### Results for point defects in crystals that contain zirconium: distance to the site's neighbours and density of states near the Fermi level

Here are 6 point defects in crystals that contain zirconium with their distance to the site's neighbours and density of states near the Fermi level, calculated with TPSS using VASP.

\begin{tabular}{lrrrr}
\hline
crystal & crystal structure & defect & mean distance to neighbours (Å) & DOS within 0.4 eV of the Fermi level (states/eV per atom) \\
\hline
ZrTiPb2 & Pmma & 25\% W & 3.18 & 0.7 \\
ZrHfN2 & P-6m2 & 25\% C & 2.28 & 0.3 \\
YZrHf2 & Pmm2 & 25\% W & 3.17 & 1.2 \\
Zr2InN & P6\_3/mmc & 25\% P & 2.51 & 0.4 \\
ZrWS2 & Pmm2 & 25\% Se & 2.60 & 0.6 \\
Zr2TiPdSi4 & Pm & 25\% Ge & 2.84 & 0.4 \\
\hline
\end{tabular}

Crystals with a higher density of states near the Fermi level mostly have a larger distance to the site's neighbours as well, though not in every case. YZrHf2 with 25% W doesn't follow this. Its density of states near the Fermi level is higher than that of ZrTiPb2 with 25% W (1.2 states/eV per atom against 0.7 states/eV per atom), yet its distance to the site's neighbours, 3.17 Å, is smaller than the 3.18 Å of ZrTiPb2 with 25% W. ZrTiPb2 with 25% W has the largest distance to the site's neighbours in the table, at 3.18 Å, and ZrHfN2 with 25% C the smallest, at 2.28 Å.